## Table of Debye temperature, density, longitudinal speed of sound and maximum zone-centre phonon frequency without LO shift for crystals that contain tantalum

UPET calculations with PET-OMAD-S supplied the Debye temperature, density, longitudinal speed of sound and maximum zone-centre phonon frequency without LO shift of the 17 crystals that contain tantalum tabulated below.

| crystal | elastic Debye temperature (K) | density (g/cm³) | longitudinal speed of sound (km/s) | max. phonon at Γ, no LO shift (cm⁻¹) |
|---|---|---|---|---|
| TaAl2W5 (P-4m2) | 367 | 15.46 | 5.0 | 335.27 |
| Hf3Ta2N5 (C2/m) | 440 | 14.64 | 5.4 | 584.79 |
| HfTaC2 (R-3m) | 513 | 13.84 | 6.0 | 697.22 |
| TaNbBi2 (Pc) | 216 | 12.81 | 3.7 | 219.19 |
| Ta3AlC (Pm-3m) | 289 | 12.69 | 4.8 | 756.48 |
| TaW2Si3 (Cm) | 427 | 11.94 | 5.6 | 457.19 |
| TaNbMo2 (Cmmm) | 298 | 11.84 | 4.9 | 229.50 |
| TaAs2 (I4/mmm) | 357 | 11.15 | 4.8 | 220.70 |
| ZrTaN2 (P-3m1) | 568 | 10.97 | 6.7 | 716.40 |
| ZrTaCN (P4/mmm) | 530 | 10.89 | 6.5 | 603.83 |
| TiTa2NbC4 (I-4m2) | 580 | 10.67 | 6.8 | 657.91 |
| TiTa2VC4 (C2/m) | 610 | 10.41 | 7.0 | 709.64 |
| Ta2NbGe6 (C222) | 418 | 10.38 | 5.3 | 255.06 |
| Ti2Ta2VC5 (R-3m) | 655 | 9.37 | 7.3 | 707.45 |
| TaNbP2 (R-3m) | 334 | 8.79 | 5.4 | 383.21 |
| TaNb5C6 (P-6m2) | 535 | 8.77 | 6.9 | 661.52 |
| Ti2TaC2N (P-3m1) | 680 | 8.66 | 7.6 | 697.70 |

In this set the longitudinal speed of sound is highest for Ti2TaC2N (7.6 km/s) and lowest for TaNbBi2 (3.7 km/s). A higher longitudinal speed of sound goes, on the whole, with a higher Debye temperature. Compared with TaAl2W5, TaNbP2 has a higher longitudinal speed of sound, 5.4 km/s against 5.0 km/s. Even so, its Debye temperature of 334 K is lower than that of TaAl2W5, 367 K. The 4 crystals that contain titanium have a mean longitudinal speed of sound of 7.2 km/s. The others average 5.5 km/s.